Using SIESTA 5.4.2, the minimum direct gap, elastic constant C33 and formation energy were calculated at the LDA level for 8 crystals that contain sodium, and the values are summarised in the following table.

| crystal | structure | minimum direct gap (eV) | C33 (GPa) | formation energy (eV/atom) |
|---|---|---|---|---|
| Na6BiSb | P-6m2 | 0.15 | 52.60 | −0.46 |
| Na3LiO2 | R-3m | 1.14 | 62.51 | −1.39 |
| Na2Li2TeSe | R3m | 2.18 | 46.30 | −1.07 |
| NaAlTe2 | I-42d | 2.22 | 18.99 | −0.67 |
| Na2Li2SeS | R3m | 2.75 | 53.74 | −1.26 |
| BaNa2S2 | P-3m1 | 3.05 | 65.35 | −1.74 |
| NaLiBr2 | P4/mmm | 4.54 | 61.15 | −1.86 |
| NaLiCl2 | P4/mmm | 5.65 | 74.38 | −2.05 |

Values of the elastic constant C33 range from 18.99 GPa for NaAlTe2 to 74.38 GPa for NaLiCl2. In general, the elastic constant C33 tends to be lower where the formation energy is higher. Na6BiSb and Na2Li2TeSe depart from this pattern: with −0.46 eV/atom against −1.07 eV/atom, Na6BiSb has the higher formation energy, yet its elastic constant C33 of 52.60 GPa is higher than the 46.30 GPa found for Na2Li2TeSe.